# Calculated work function and density of states near the Fermi level of films with (001) faces that contain oxygen

The table lists the work function and density of states near the Fermi level of 8 films with (001) faces that contain oxygen. All values were calculated with r2SCAN+rVV10 in VASP. Relaxation of the structures was done earlier, with r2SCAN.

```
crystal       crystal structure    film  work function (eV)  DOS within 0.2 eV of the Fermi level (states/eV per atom)
Sr2VO4(001)              I4/mmm  12.6 Å                2.01                                                       0.33
Ba2IrO4(001)             I4/mmm  19.8 Å                2.21                                                       0.52
LiTiO2(001)            I4_1/amd   6.3 Å                2.23                                                       0.25
Sr2CrO4(001)             I4/mmm  18.8 Å                3.13                                                       0.44
RuO2(001)                rutile   7.7 Å                4.44                                                       0.48
LiFeO2(001)            I4_1/amd   6.1 Å                4.54                                                       0.24
MoO2(001)                 Fd-3m   6.1 Å                5.10                                                       0.35
AuO(001)                   C2/c  10.2 Å                5.96                                                       0.70
```

There is no clear link between the work function and the density of states near the Fermi level here. Ba2IrO4(001) and LiTiO2(001) have nearly the same work function, 2.21 eV and 2.23 eV. Their density of states near the Fermi level differs clearly: 0.52 states/eV per atom against 0.25 states/eV per atom.